Computed static permittivity and refractive index for a set of crystals of space group F-43m that contain oxygen

This table lists 9 crystals of space group F-43m that contain oxygen together with their static permittivity and refractive index, each computed with PBEsol as implemented in VASP 6.6.1.

```
crystal     static relative permittivity  long-wavelength refractive index
Mg4SiPbO8                          11.30                             1.986
HfTiO4                              4.89                             1.646
CaLaTiAlO6                         91.49                             2.293
MgAl4CdO8                           8.76                             1.844
ZnAl4CdO8                           9.28                             1.897
Mg4SiSnO8                           9.54                             1.842
SiSn6O8                            14.12                             2.397
Mg4SiGeO8                           8.16                             1.792
TiSiO4                              4.85                             1.612
```

- On the whole, the data show a positive tendency, with a higher static permittivity mostly found alongside a higher refractive index.
- One exception is MgAl4CdO8 relative to Mg4SiSnO8. The refractive index is 1.844 for MgAl4CdO8 and 1.842 for Mg4SiSnO8, but the static permittivity of MgAl4CdO8, 8.76, is lower than the 9.54 of Mg4SiSnO8.
- A monotonic increase in the static permittivity is found for Mg4SiGeO8 8.16, Mg4SiSnO8 9.54, Mg4SiPbO8 11.30, whose members differ by one element from the same group.
- The mean static permittivity is 36.51 for the 3 crystals that contain aluminium and 8.81 for all others.
- CaLaTiAlO6 shows the highest static permittivity of the set (91.49). At the other end lies TiSiO4, with 4.85.